Calculated maximum atomic spin moment and gap between filled and empty levels for point defects in crystals that contain magnesium

Below are calculated maximum atomic spin moment and gap between filled and empty levels for 11 point defects in crystals that contain magnesium. Method: HSEsol, program: VASP. All structures come from an earlier relaxation with PBE.

| crystal | crystal structure | defect | max. spin moment of an atom (μB) | gap between filled and empty levels (eV) |
|---|---|---|---|---|
| MgO | zinc blende | Li-doped, cell of 32 atoms | 0.2 | 0.00 |
| MgCdS2 | P3m1 | Ga-doped, cell of 36 atoms | 0.1 | 0.00 |
| MgZn3Te4 | P-43m | Mg vacancy, cell of 31 atoms | 0.2 | 0.00 |
| MgZn5O6 | Cm | Zn vacancy (site 4 of 5), cell of 23 atoms | 0.5 | 0.00 |
| Mg2ZnO3 | P-3m1 | Zn vacancy, cell of 23 atoms | 0.3 | 0.00 |
| MgTe | wurtzite | Mg vacancy, cell of 35 atoms | 0.3 | 0.09 |
| Mg2SeS | P3m1 | Sb-doped, cell of 36 atoms | 0.3 | 0.71 |
| MgZn3Cd2O6 | C222 | Zn vacancy (site 2 of 2), cell of 23 atoms | 0.4 | 1.06 |
| Mg2SiGeN4 | Pc | C-doped, cell of 32 atoms | 0.4 | 1.77 |
| MgMn3F8 | Immm | O interstitial, cell of 25 atoms | 4.7 | 1.92 |
| MgSiO3 | C2/m | Cu-doped, cell of 30 atoms | 0.7 | 3.93 |

As a rule, though with exceptions, the gap between filled and empty levels is larger where the maximum atomic spin moment is larger. The Zn vacancy in MgZn5O6 and Sb-doped Mg2SeS go against this. The Zn vacancy in MgZn5O6 has the larger maximum atomic spin moment of the two (0.5 μB against 0.3 μB), yet its gap between filled and empty levels is smaller: 0.00 eV against 0.71 eV.